We report the formation energy, density, maximum zone-centre phonon frequency without LO shift and electronic permittivity of 9 crystals that contain oxygen, calculated at the PBEsol level with VASP.

```
crystal	formation energy (eV/atom)	density (g/cm³)	max. phonon at Γ, no LO shift (cm⁻¹)	electronic relative permittivity
NaNO2 (Imm2)	-0.9647	2.159	1342.8	2.28
CaSeO4 (F-43m)	-1.2591	3.011	879.5	3.07
MgCO3 (R-3c)	-2.1442	3.016	1447.9	2.78
Na2AlGaO4 (C2/m)	-2.2664	4.323	583.0	3.27
LiIO4 (I4_1/a)	-0.7528	4.556	787.9	4.13
SrCaTi2O6 (I-42m)	-3.2694	4.634	815.0	6.36
Sr2HfO4 (I4/mmm)	-3.2939	6.613	623.8	4.14
AlGaIn2O6 (R-3)	-2.0279	6.659	670.3	4.59
ZnSnO3 (R-3)	-1.6140	6.729	605.7	4.82
```

A higher density is, for the most part, accompanied by a higher electronic permittivity. Comparing AlGaIn2O6 with SrCaTi2O6 illustrates a departure from the trend. With a density of 6.659 g/cm³ against 4.634 g/cm³, AlGaIn2O6 might be expected to follow the pattern, yet its electronic permittivity of 4.59 is lower than the 6.36 found for SrCaTi2O6.

Values of the electronic permittivity range from 2.28 for NaNO2 to 6.36 for SrCaTi2O6. For LiIO4 and SrCaTi2O6, the density differs only slightly (4.556 g/cm³ versus 4.634 g/cm³), while the electronic permittivity differs clearly (4.13 versus 6.36).